# Calculated mean nearest-neighbour distance, maximum zone-centre phonon frequency without LO shift, minimum optical phonon frequency and density for crystals that contain selenium

Calculated with PET-MAD-S 1.6 in UPET, the mean nearest-neighbour distance, maximum zone-centre phonon frequency without LO shift, minimum optical phonon frequency and density of 10 crystals that contain selenium are collected in the table below.

| crystal | mean nearest-neighbour distance (Å) | max. phonon at Γ, no LO shift (cm⁻¹) | min. optical phonon at Γ (cm⁻¹) | density (g/cm³) |
|---|---|---|---|---|
| HfSeSN2 (I-4m2) | 2.1087 | 678.4 | -82.1 | 6.8 |
| W4BSe (I-4m2) | 2.3871 | 523.2 | -109.5 | 15.1 |
| MgZnSe2 (R3m) | 2.4857 | 302.2 | 56.2 | 4.2 |
| Zn3Cd3Te4Se2 (P3m1) | 2.6229 | 219.7 | 19.0 | 5.6 |
| Zn3Cd2Te4Se (Imm2) | 2.6594 | 200.0 | 31.8 | 5.6 |
| Ba2CaWSe6 (I4/m) | 2.7028 | 255.6 | 27.3 | 5.7 |
| ZnSn3Se2S2 (I4/mmm) | 2.7529 | 156.6 | -86.2 | 5.6 |
| Zn3Te2Se (P-3m1) | 2.7744 | 152.7 | -60.2 | 6.7 |
| Ge2Sn2Te3Se (Cm) | 2.8403 | 161.1 | 46.3 | 5.9 |
| Pb4SeS3 (R-3m) | 3.0055 | 238.5 | 34.2 | 7.6 |

Where the maximum zone-centre phonon frequency without LO shift is higher, the mean nearest-neighbour distance tends to be smaller. Against the tendency, Pb4SeS3 has a higher maximum zone-centre phonon frequency without LO shift than ZnSn3Se2S2 (238.5 cm⁻¹ against 156.6 cm⁻¹) and still a mean nearest-neighbour distance that is larger, 3.0055 Å against 2.7529 Å. Of all entries, Pb4SeS3 has the largest mean nearest-neighbour distance, at 3.0055 Å, and HfSeSN2 the smallest, at 2.1087 Å. In the phonon table, negative frequencies stand for imaginary ones, which indicates that the structure is not stable in this form.